Crystals of space group P-3m1: transverse speed of sound, c-axis product of resistivity and mean free path, elastic constant C12 and elastic constant C13

Below are 12 crystals of space group P-3m1 with their transverse speed of sound, c-axis product of resistivity and mean free path, elastic constant C12 and elastic constant C13, all computed with PBEsol using the unnamed code.

| crystal | transverse speed of sound (km/s) | c-axis product of resistivity and mean free path (×10⁻¹⁶ Ω m²) | C12 (GPa) | C13 (GPa) |
|---|---|---|---|---|
| Y3Mg2In | 2.53 | 21.27 | 31.21 | 16 |
| La3Sb2S | 2.36 | 45.35 | 35.84 | 52 |
| InAg2Au | 1.29 | 11.60 | 94.08 | 88 |
| In3Rh2 | 2.22 | 12.17 | 101.83 | 87 |
| AuRhSn2 | 1.87 | 18.51 | 113.12 | 84 |
| HfTi2CN2 | 4.70 | 12.20 | 122.20 | 164 |
| Hf2TaC3 | 3.98 | 13.27 | 132.71 | 153 |
| Zr2TaC2N | 4.50 | 13.69 | 138.83 | 178 |
| Hf2TaC2N | 3.83 | 16.66 | 139.68 | 176 |
| Ti2TaC2N | 4.98 | 9.08 | 152.46 | 171 |
| HfW2C3 | 3.56 | 9.24 | 174.58 | 251 |
| Ti2RuC2N | 4.39 | 6.90 | 232.91 | 232 |

Ti2RuC2N has the highest elastic constant C12 in the table (232.91 GPa), and Y3Mg2In has the lowest elastic constant C12 (31.21 GPa). Crystals with a higher elastic constant C13 tend to have a higher elastic constant C12.

The tendency fails for InAg2Au compared with AuRhSn2. Its elastic constant C13 is higher (88 GPa against 84 GPa), but its elastic constant C12 is lower (94.08 GPa against 113.12 GPa). The 7 crystals that contain carbon have a mean elastic constant C12 of 156.20 GPa, the others one of 75.22 GPa.